Calculated with PBEsol in Quantum ESPRESSO, the work function and surface energy of 17 films that contain tantalum are collected in the table below.

| crystal | crystal structure | film | work function (eV) | surface energy (J/m²) |
|---|---|---|---|---|
| TaNb3O8(100) | Cmmm | 3.5 Å | 5.5 | 1.296 |
| TaWO4(110) | I4_1md | 9.8 Å | 4.9 | 1.436 |
| Ta4SeS(110) | P4mm | 7.1 Å | 4.2 | 1.668 |
| TaAs2(100) | C2/m | 8.1 Å | 4.7 | 1.695 |
| Zr2TaC2N(001) | I4/mmm | 20.5 Å | 3.0 | 1.859 |
| Ta2NbSi3Ge3(001) | C2 | 20.0 Å | 4.5 | 2.293 |
| TaNbN2(10-10) | P-3m1 | 10.0 Å | 4.3 | 2.350 |
| LiTaO2(11-20) | P6_3/mmc | 5.8 Å | 3.1 | 2.392 |
| HfTa2Si6(001) | C222 | 13.3 Å | 4.3 | 2.608 |
| TaRu3(111) | Cu3Au type | 4.5 Å | 4.8 | 2.611 |
| TaP(11-20) | WC type | 8.2 Å | 4.3 | 2.841 |
| TaNbN(11-20) | P3m1 | 6.2 Å | 3.7 | 3.000 |
| TaNbCN(11-20) | R-3m | 7.8 Å | 4.0 | 3.048 |
| TaW(010) | Cmmm | 6.9 Å | 4.9 | 3.107 |
| LiTaO3(010) | Cmcm | 11.3 Å | 5.4 | 3.169 |
| Ta3CN2(010) | Amm2 | 13.5 Å | 4.7 | 3.798 |
| TiTa2C3(001) | Immm | 18.7 Å | 4.1 | 4.054 |

Sorting by the work function leaves the surface energy without a clear pattern. Of the crystals listed, 4 contain carbon. Their mean surface energy is 3.190 J/m², while that of the others is 2.344 J/m². The highest surface energy in the table belongs to TiTa2C3(001), at 4.054 J/m², and the lowest to TaNb3O8(100), at 1.296 J/m².